We consider 14 crystals of space group Ima2. Their volumes per atom, given in the table, are results of PBE+U calculations carried out in VASP 6.6.1. Unlike the other columns, the mean atomic mass is not calculated but obtained from the formula of each crystal.

| crystal | mean atomic mass (u) | volume per atom (Å³) |
|---|---|---|
| Ca2LuCoO5 | 43.78 | 13.9 |
| BaNa4GdSi8 | 43.66 | 24.2 |
| Nb2Fe2O7 | 37.23 | 13.9 |
| Sr2ScNiO5 | 39.88 | 14.4 |
| CaLi2CoF7 | 22.35 | 12.2 |
| Li2MgMnF7 | 20.56 | 12.3 |
| Ca2ScMnO5 | 28.89 | 13.7 |
| Sr2MnInO5 | 47.22 | 14.4 |
| Ba2MnInO5 | 58.27 | 16.1 |
| Zr2Mn2O7 | 36.76 | 13.9 |
| Mg2GaNiO5 | 28.56 | 10.4 |
| Nb2MnCdO7 | 42.29 | 13.3 |
| Ba2Co2O5 | 52.50 | 15.3 |
| Ca2MnInO5 | 36.66 | 13.5 |

Among these crystals, BaNa4GdSi8 has the largest volume per atom and Mg2GaNiO5 the smallest. In most cases, the crystals whose volume per atom is larger are also those whose mean atomic mass is higher. The tendency does not hold in every case. Compare Zr2Mn2O7 and Nb2MnCdO7: the former has the larger volume per atom (13.9 Å³ against 13.3 Å³), but its mean atomic mass is lower (36.76 u against 42.29 u). The volume per atom increases steadily along Ca2MnInO5 13.5 Å³, Sr2MnInO5 14.4 Å³, Ba2MnInO5 16.1 Å³, where one element is replaced by the next one down its group. Calculations such as these cannot tell us whether every crystal listed can actually be made, and some are known only on paper.